Table of minimum direct gap, refractive index and birefringence for crystals that contain lithium

For 10 crystals that contain lithium, minimum direct gap, refractive index and birefringence were calculated with PBE in Quantum ESPRESSO 7.5 and are tabulated below.

| crystal | structure | minimum direct gap (eV) | long-wavelength refractive index | birefringence, extraordinary less ordinary index |
|---|---|---|---|---|
| Na3LiBr4 | P-43m | 4.25 | 1.55 | 0.000 |
| LiNbO3 | R3m | 3.73 | 2.17 | -0.156 |
| Li2HfF6 | P-31m | 7.75 | 1.50 | 0.010 |
| LiH | rock salt | 2.98 | 2.09 | 0.000 |
| LiZnP | half-Heusler | 1.51 | 3.16 | 0.000 |
| LiPF6 | R-3 | 7.62 | 1.36 | 0.001 |
| LiCl | wurtzite | 5.93 | 1.56 | 0.006 |
| CaLiGaF6 | P-31c | 6.43 | 1.47 | -0.004 |
| Li2Te | antifluorite | 3.16 | 2.23 | 0.000 |
| LiLaSO | P4/nmm | 3.18 | 2.27 | -0.071 |

Li2HfF6 shows the largest minimum direct gap here (7.75 eV), while LiZnP shows the smallest (1.51 eV). Crystals whose minimum direct gap is larger tend to have a lower refractive index. One case against the tendency is LiLaSO versus LiH: minimum direct gap 3.18 eV against 2.98 eV, but refractive index 2.27 against 2.09, so the refractive index of LiLaSO is higher. Mean minimum direct gap: 7.27 eV for the 3 crystals that contain fluorine, 3.53 eV for the others.